This table gives the formation energy and band gap of 9 crystals of space group C2/m that contain selenium, as obtained from r2SCAN calculations carried out in GPAW. The column with the mean atomic mass contains no calculated values. These follow from the formula of each crystal.

```
crystal,formation energy (eV/atom),band gap (eV),mean atomic mass (u)
Cd8Se5S3,-0.68,0.17,86.89
SnPb5Se6,-0.63,0.36,135.71
Pb4TeSeS2,-0.62,0.75,137.44
Cd8TeSe7,-0.61,0.00,98.73
KAg3Se2,-0.51,0.29,86.77
Sn4TeSeS2,-0.35,0.00,93.19
Zn3Te2Se,-0.31,0.00,88.39
Ge3SnSe4,-0.20,0.00,81.56
Ge4TeSeS2,-0.09,0.21,70.15
```

In most cases, a higher mean atomic mass goes together with a lower formation energy. A comparison of Cd8TeSe7 with Cd8Se5S3 runs against this tendency: Cd8TeSe7 has a higher mean atomic mass (98.73 u against 86.89 u), and yet its formation energy, -0.61 eV/atom, is higher than the -0.68 eV/atom of Cd8Se5S3. Consider Ge4TeSeS2 -0.09 eV/atom, Sn4TeSeS2 -0.35 eV/atom, Pb4TeSeS2 -0.62 eV/atom. Here one element is exchanged for the one below it in the same group, and each exchange lowers the formation energy.

Whether all of these crystals can be made is not something these calculations show, and some exist only on paper.